## Computed volume per atom, formation energy and density of selected crystals of four elements

This table covers 17 crystals of four elements. For each of them it gives the volume per atom, formation energy and density. The values come from PBEsol calculations run in SIESTA 5.4.2.

| crystal | structure | volume per atom (Å³) | formation energy (eV/atom) | density (g/cm³) |
|---|---|---|---|---|
| Ta4NbMoC6 | Cm | 10.9 | -0.60 | 12.5 |
| HfTa3WC5 | Imm2 | 11.0 | -0.64 | 14.5 |
| TaCo3Ni3Mo | Pm | 11.5 | -0.22 | 11.4 |
| Zr6HfRuN8 | P2/m | 11.5 | -1.89 | 8.5 |
| TaNbP2O10 | P4mm | 11.9 | -2.54 | 4.9 |
| Ti2NbVSi4 | Pmm2 | 14.2 | -0.49 | 5.1 |
| La4B2N2O3 | Cm | 14.3 | -2.22 | 6.9 |
| NiPt3Si2Ge2 | Pm | 14.9 | -0.54 | 11.8 |
| NiAg4PdSn2 | Pm | 16.8 | -0.07 | 10.3 |
| Al3In3Sb2N4 | P3m1 | 18.2 | -0.21 | 5.5 |
| CdCoSb2S2 | Pm | 20.6 | -0.24 | 6.4 |
| AlGa2InP4 | Pm | 21.8 | -0.37 | 3.9 |
| ScInSeS2 | P2/m | 22.6 | -1.07 | 4.5 |
| HfSn3Se2S6 | C2 | 24.3 | -0.68 | 5.0 |
| Hg2SnTeSe2 | Imm2 | 25.4 | -0.30 | 8.8 |
| Lu2ScGaSe6 | P-6m2 | 26.1 | -1.35 | 6.0 |
| MgZnHg2Te4 | Pmm2 | 33.4 | -0.32 | 6.2 |

- No crystal in the table exceeds the formation energy of NiAg4PdSn2, which is -0.07 eV/atom. None falls below that of TaNbP2O10, which is -2.54 eV/atom.
- The formation energies and the densities of these crystals appear unrelated.
- The mean formation energy is -1.44 eV/atom for the 3 crystals that contain nitrogen. For the rest it is -0.67 eV/atom.

The results do not establish that all of these crystals can be made. Several may exist only on paper.